Calculated Young's modulus and formation energy of crystals of space group Pm-3m

For 16 crystals of space group Pm-3m we calculated the Young's modulus and formation energy with PET-OMAD-S, using UPET. The results are collected in the table below.

| crystal | Young's modulus (GPa) | formation energy (eV/atom) |
|---|---|---|
| Sc3NbN4 | 420.5 | -1.94 |
| HfNb3C4 | 383.1 | -0.74 |
| Sc3GaN4 | 362.1 | -1.56 |
| ZrTi3C4 | 354.5 | -0.85 |
| ZrIn3N4 | 233.3 | -0.27 |
| Sc4As3P | 132.2 | -1.45 |
| Y4PS3 | 117.9 | -2.08 |
| Ca3SnS | 69.0 | -1.16 |
| Ba3MgS4 | 68.0 | -1.75 |
| SrPb3Se4 | 59.1 | -0.93 |
| SnPb3Se4 | 56.9 | -0.51 |
| La4Te3S | 46.0 | -1.50 |
| Na3LiH4 | 44.6 | -0.23 |
| Na4H3Cl | 40.0 | -0.55 |
| Na4Br3Cl | 32.2 | -1.70 |
| Rb3NaBr4 | 19.9 | -1.75 |

We find no evident correlation between the formation energy and the Young's modulus across these crystals. The mean formation energy is -1.62 eV/atom for the 4 crystals that contain sulfur and -1.04 eV/atom for those that do not.